Below are lattice parameter b, lattice parameter c, volume per atom and density of 7 crystals of space group Cmm2 that contain phosphorus. All values come from MACE-MPA-0 calculations run in MACE.

| crystal | b (Å) | c (Å) | volume per atom (Å³) | density (g/cm³) |
|---|---|---|---|---|
| AlGa3P2N2 | 6.9838 | 5.168 | 15.715 | 4.31 |
| Al2In2AsP3 | 8.1878 | 5.776 | 24.090 | 3.89 |
| Ga2In2AsP3 | 8.2007 | 5.842 | 24.417 | 4.56 |
| AlIn3As2P2 | 8.4267 | 5.954 | 26.372 | 4.59 |
| Ga2In2SbP3 | 8.3680 | 5.965 | 25.837 | 4.69 |
| AlIn3Sb2P2 | 8.7420 | 6.200 | 29.348 | 4.79 |
| Mg3Sb2As2P2 | 8.8720 | 6.251 | 26.991 | 3.61 |

In most cases a larger lattice parameter b comes with a larger lattice parameter c. Not every pair follows this. For AlIn3As2P2 the lattice parameter b is 8.4267 Å, for Ga2In2SbP3 it is 8.3680 Å, yet the lattice parameter c of AlIn3As2P2, at 5.954 Å, is smaller than the 5.965 Å of Ga2In2SbP3. Of the entries, 3 contain antimony. Their lattice parameter c averages 6.139 Å, that of the others 5.685 Å.